Computed electron affinity, minimum direct gap and ionisation energy of selected films with (11-20) faces

This table contains calculated values of electron affinity, minimum direct gap and ionisation energy for 11 films with (11-20) faces. All calculations were done in GPAW using RPBE. The geometries were taken from earlier relaxations with PBE.

```json
[
  {"crystal": "TiSiC2(11-20)", "crystal structure": "P3m1", "film": "4.9 Å", "electron affinity (eV)": 3.66, "minimum direct gap (eV)": 0.52, "ionisation energy (eV)": 4.1},
  {"crystal": "Zn2SeS(11-20)", "crystal structure": "P3m1", "film": "7.9 Å", "electron affinity (eV)": 3.52, "minimum direct gap (eV)": 2.43, "ionisation energy (eV)": 6.0},
  {"crystal": "Pb2TeSe(11-20)", "crystal structure": "R-3m", "film": "4.5 Å", "electron affinity (eV)": 3.13, "minimum direct gap (eV)": 1.49, "ionisation energy (eV)": 4.5},
  {"crystal": "InCuSeS(11-20)", "crystal structure": "R3m", "film": "4.0 Å", "electron affinity (eV)": 3.61, "minimum direct gap (eV)": 1.51, "ionisation energy (eV)": 5.1},
  {"crystal": "Ga2AsN(11-20)", "crystal structure": "P3m1", "film": "3.6 Å", "electron affinity (eV)": 3.11, "minimum direct gap (eV)": 2.08, "ionisation energy (eV)": 5.2},
  {"crystal": "GaInAsN(11-20)", "crystal structure": "P3m1", "film": "7.4 Å", "electron affinity (eV)": 4.28, "minimum direct gap (eV)": 0.54, "ionisation energy (eV)": 4.6},
  {"crystal": "AlIn2AsP2(11-20)", "crystal structure": "P3m1", "film": "6.2 Å", "electron affinity (eV)": 4.38, "minimum direct gap (eV)": 0.75, "ionisation energy (eV)": 5.1},
  {"crystal": "Li2ClF(11-20)", "crystal structure": "P3m1", "film": "10.7 Å", "electron affinity (eV)": 1.59, "minimum direct gap (eV)": 5.65, "ionisation energy (eV)": 7.2},
  {"crystal": "GaAlN2(11-20)", "crystal structure": "P3m1", "film": "7.9 Å", "electron affinity (eV)": 3.43, "minimum direct gap (eV)": 2.11, "ionisation energy (eV)": 5.5},
  {"crystal": "Al2PN(11-20)", "crystal structure": "R3m", "film": "6.9 Å", "electron affinity (eV)": 3.79, "minimum direct gap (eV)": 1.44, "ionisation energy (eV)": 5.2},
  {"crystal": "AlGaB2N4(11-20)", "crystal structure": "P3m1", "film": "7.2 Å", "electron affinity (eV)": 2.80, "minimum direct gap (eV)": 2.12, "ionisation energy (eV)": 4.9}
]
```

Of all crystals in the table, AlIn2AsP2(11-20) has the largest electron affinity, at 4.38 eV. Li2ClF(11-20) has the smallest, at 1.59 eV. For most crystals in the table, a larger minimum direct gap corresponds to a smaller electron affinity. The trend is broken by Zn2SeS(11-20) and Ga2AsN(11-20). With 2.43 eV, Zn2SeS(11-20) has a larger minimum direct gap than Ga2AsN(11-20) with 2.08 eV, but the electron affinity of Zn2SeS(11-20) (3.52 eV) is larger than that of Ga2AsN(11-20) (3.11 eV).